Defect formation energy, gap between filled and empty levels, maximum atomic spin moment and maximum shift of a host atom for oxygen interstitials

The table gives defect formation energy, gap between filled and empty levels, maximum atomic spin moment and maximum shift of a host atom for 11 oxygen interstitials, calculated with PBEsol in VASP.

| crystal | crystal structure | defect | defect formation energy (eV) | gap between filled and empty levels (eV) | max. spin moment of an atom (μB) | max. shift of a host atom (Å) |
|---|---|---|---|---|---|---|
| MgNi4O8 | R-3m | O interstitial, cell of 27 atoms | 1.217 | 0.00 | 1.40 | 0.2 |
| Sc3Al3WO12 | R3 | O interstitial, cell of 39 atoms | 2.374 | 0.00 | 0.63 | 0.4 |
| Ni3TeO6 | R3 | O interstitial, cell of 41 atoms | 2.385 | 0.00 | 1.46 | 0.7 |
| GaAgO2 | R-3m | O interstitial, cell of 29 atoms | 1.994 | 0.11 | 0.56 | 0.3 |
| InCuO2 | R-3m | O interstitial, cell of 29 atoms | −0.411 | 0.21 | 0.41 | 0.3 |
| K2TaNbO6 | P4/mmm | O interstitial, cell of 31 atoms | 4.554 | 0.33 | 1.14 | 0.3 |
| NiCO3 | R-3c | O interstitial, cell of 41 atoms | 3.389 | 0.36 | 1.59 | 0.7 |
| NiO | R-3m | O interstitial, cell of 29 atoms | 1.534 | 0.49 | 1.22 | 0.7 |
| MgMnO2 | P2_1/m | O interstitial, cell of 33 atoms | 1.794 | 0.80 | 4.29 | 0.8 |
| KFeCl4 | P2_1/c | O interstitial, cell of 25 atoms | 0.418 | 0.84 | 3.72 | 0.9 |
| NiF2 | rutile | O interstitial, cell of 25 atoms | 2.643 | 1.00 | 1.60 | 1.5 |

The maximum atomic spin moment ranges from 0.41 μB for the O interstitial in InCuO2 to 4.29 μB for the O interstitial in MgMnO2. As a rule, though with exceptions, a crystal with a larger maximum shift of a host atom here also has a larger maximum atomic spin moment. Not every pair follows the tendency. The O interstitial in Sc3Al3WO12 has a larger maximum shift of a host atom than the O interstitial in MgNi4O8 (0.4 Å and 0.2 Å), but its maximum atomic spin moment is smaller (0.63 μB and 1.40 μB). The same holds for the O interstitial in NiF2 compared with the O interstitial in MgMnO2. The maximum shift of a host atom of the O interstitial in NiF2, 1.5 Å, is larger than the 0.8 Å of the O interstitial in MgMnO2, yet its maximum atomic spin moment, 1.60 μB, is smaller than 4.29 μB. Each defect is neutral, and its energy assumes that atoms come from or go to the pure elements.